Calculated Debye temperature and bulk modulus for crystals of space group Cmcm

UPET was used to calculate the Debye temperature and bulk modulus of 11 crystals of space group Cmcm with PET-OMAD-S, and the results were entered in the table.

```
crystal,elastic Debye temperature (K),bulk modulus (GPa)
InI,132.66,18.7
InBr,132.06,21.3
InCl,146.24,21.6
CaSn,238.88,38.5
Mg2Cd,243.96,42.6
Li2CrO4,442.95,53.8
YGa,300.12,64.4
Ag2SiO3,304.17,71.2
VGaO4,527.57,98.9
WO3,435.86,164.6
ScZrBC2,616.76,165.4
```

- The bulk modulus ranged from 18.7 GPa for InI to 165.4 GPa for ScZrBC2.
- A higher bulk modulus mostly went together with a higher Debye temperature.
- Not every crystal followed this tendency. Ag2SiO3, with a bulk modulus of 71.2 GPa, had a higher bulk modulus than Li2CrO4 (53.8 GPa), yet its Debye temperature of 304.17 K was lower than the 442.95 K of Li2CrO4.
- For the 3 crystals that contain indium, the mean bulk modulus came to 20.5 GPa. The remaining crystals averaged 87.4 GPa.
- The bulk modulus decreased at every step along InCl 21.6 GPa, InBr 21.3 GPa, InI 18.7 GPa, in which only one element changed, moving down its group.